**Results for point defects in crystals that contain palladium (distance to the site's neighbours, substitution energy and density of states near the Fermi level)**

Here are 7 point defects in crystals that contain palladium. For each I give the distance to the site's neighbours, substitution energy and density of states near the Fermi level as I calculated them at the PBEsol level with the unnamed plane-wave code.

| crystal | crystal structure | defect | mean distance to neighbours (Å) | substitution energy (eV) | DOS within 0.4 eV of the Fermi level (states/eV per atom) |
|---|---|---|---|---|---|
| FePd3 | Cu3Au type | Mn-doped, cell of 32 atoms | 2.72 | -0.58 | 0.96 |
| PdPtSi2 | P2_1/m | Fe-doped, −3% biaxial strain in the (010) plane, cell of 32 atoms | 2.54 | -0.08 | 0.24 |
| Pd3Se4 | I4_1/amd | Te-doped, cell of 28 atoms | 2.61 | 0.07 | 0.52 |
| V3Pd | Pm-3n | Mo-doped, cell of 32 atoms | 2.78 | 0.33 | 1.33 |
| CePd2Si2 | I4/mmm | Ga-doped, −1.6% biaxial strain in the (001) plane, cell of 25 atoms | 2.49 | 0.68 | 1.61 |
| NiPdSi | Amm2 | Ge-doped, cell of 27 atoms | 2.45 | 0.81 | 0.27 |
| In3Pd2 | P-3m1 | Pb-doped, cell of 30 atoms | 2.79 | 0.85 | 0.29 |

The spread in distance to the site's neighbours is set by Pb-doped In3Pd2, at 2.79 Å, and Ge-doped NiPdSi, at 2.45 Å. I can't find any clear relation between distance to the site's neighbours and density of states near the Fermi level in this table. Split by whether they contain silicon, the crystals give mean distances to the site's neighbours of 2.49 Å (those 3) and 2.73 Å (the rest).

These are neutral defects, with energies referred to the pure elements for the atoms added or removed.